# Crystals that contain niobium: density, elastic constant C12, mean nearest-neighbour distance and Debye temperature

Each row is one of 16 crystals that contain niobium, with its calculated density, elastic constant C12, mean nearest-neighbour distance and Debye temperature. The method was PBEsol, and the program was the unnamed code.

| crystal | density (g/cm³) | C12 (GPa) | mean nearest-neighbour distance (Å) | elastic Debye temperature (K) |
|---|---|---|---|---|
| Nb5Mo3 (P4/mmm) | 9.42 | 133 | 2.7558 | 371 |
| Nb4WMo5 (P4/mmm) | 10.64 | 141 | 2.7511 | 410 |
| Nb2RuMo (P4/mmm) | 10.01 | 169 | 2.7377 | 415 |
| NbPtIrRu (P4mm) | 16.16 | 129 | 2.6637 | 367 |
| NbAl2Ru3 (P-3m1) | 8.91 | 155 | 2.5954 | 496 |
| Nb3Se4 (P6_3/m) | 6.66 | 41 | 2.5891 | 329 |
| Nb2Co3Mo (R-3m) | 9.51 | 158 | 2.5401 | 480 |
| NbCo6Mo (P4/mmm) | 9.81 | 211 | 2.5065 | 518 |
| Ta2NbP3 (P-3m1) | 9.61 | 111 | 2.5042 | 394 |
| TiNbC2 (P-3m1) | 6.18 | 143 | 2.2223 | 755 |
| Ta2NbC3 (P-3m1) | 12.39 | 169 | 2.2152 | 636 |
| NbVCS (R3m) | 6.31 | 99 | 2.2045 | 590 |
| Ta2Nb4C3 (P-3m1) | 10.32 | 155 | 2.1784 | 436 |
| Sr2ScNbO6 (P4/mmm) | 5.17 | 81 | 2.1252 | 586 |
| ZrTi2NbN4 (P4mm) | 6.77 | 251 | 2.1033 | 760 |
| Li2NbVO6 (P4/m) | 4.08 | 108 | 1.9651 | 775 |

Li2NbVO6 has the highest Debye temperature in the table, 775 K. Nb3Se4 has the lowest Debye temperature, 329 K. Crystals with a higher Debye temperature tend to have a smaller mean nearest-neighbour distance. One exception is Nb4WMo5. Its Debye temperature is higher than that of Nb3Se4, 410 K against 329 K. Yet its mean nearest-neighbour distance is larger, 2.7511 Å against 2.5891 Å.